We calculated the lattice parameter b, lattice parameter a and density of 8 crystals of space group P2_12_12. The method was SevenNet-l3i5. The program was SevenNet. The results are collected in the table below.

\begin{tabular}{lrrr}
\hline
crystal & b (Å) & a (Å) & density (g/cm³) \\
\hline
NbAlO4 & 5.0091 & 4.555 & 4.822 \\
GeSnO4 & 5.1118 & 4.575 & 6.449 \\
ZrSiO4 & 5.0171 & 4.537 & 4.883 \\
HfTiS4 & 6.1777 & 5.643 & 4.765 \\
ZrNbO4 & 5.2916 & 4.934 & 5.438 \\
ZrTiO4 & 5.1570 & 4.775 & 4.779 \\
ZrHfO4 & 5.2784 & 4.970 & 7.271 \\
ZrTiS4 & 6.2177 & 5.676 & 3.529 \\
\hline
\end{tabular}

A pattern appears when we sort by lattice parameter b. As the lattice parameter b becomes larger, the lattice parameter a mostly becomes larger. Some crystals may break the pattern. Here is one exception. The lattice parameter b of ZrSiO4 is 5.0171 Å, and that of NbAlO4 is 5.0091 Å. So ZrSiO4 has the larger lattice parameter b. But the lattice parameter a of ZrSiO4 is smaller: 4.537 Å, compared with 4.555 Å for NbAlO4.